Worked example: c-axis lattice thermal conductivity at 300 K, volume per atom and density of crystals of space group P-4m2 that contain arsenic

We begin with a table of 6 crystals of space group P-4m2 that contain arsenic, giving the c-axis lattice thermal conductivity at 300 K, volume per atom and density of each as calculated with r2SCAN in the unnamed program.

| crystal | c-axis lattice thermal conductivity at 300 K (W/(m K)) | volume per atom (Å³) | density (g/cm³) |
|---|---|---|---|
| AlGaIn2As4 | 16 | 25.5 | 5.1 |
| ZnSnAs2 | 19 | 25.3 | 5.5 |
| In3AsP2 | 27 | 26.6 | 5.0 |
| Ga3AsP2 | 30 | 21.0 | 4.6 |
| Al3AsP2 | 32 | 21.3 | 2.8 |
| GaAlAs2 | 41 | 22.8 | 4.5 |

At one end of the range of c-axis lattice thermal conductivities at 300 K stands GaAlAs2, with 41 W/(m K). At the other end is AlGaIn2As4, with 16 W/(m K). The c-axis lattice thermal conductivity at 300 K and the density broadly move in opposite directions: the crystals with a higher c-axis lattice thermal conductivity at 300 K are, for the most part, those with a lower density. Compare ZnSnAs2 with AlGaIn2As4. The c-axis lattice thermal conductivity at 300 K of ZnSnAs2 is higher (19 W/(m K) against 16 W/(m K)), while its density is higher (5.5 g/cm³ against 5.1 g/cm³). Down one group of the periodic table the c-axis lattice thermal conductivity at 300 K falls at every step: Al3AsP2 32 W/(m K), Ga3AsP2 30 W/(m K), In3AsP2 27 W/(m K).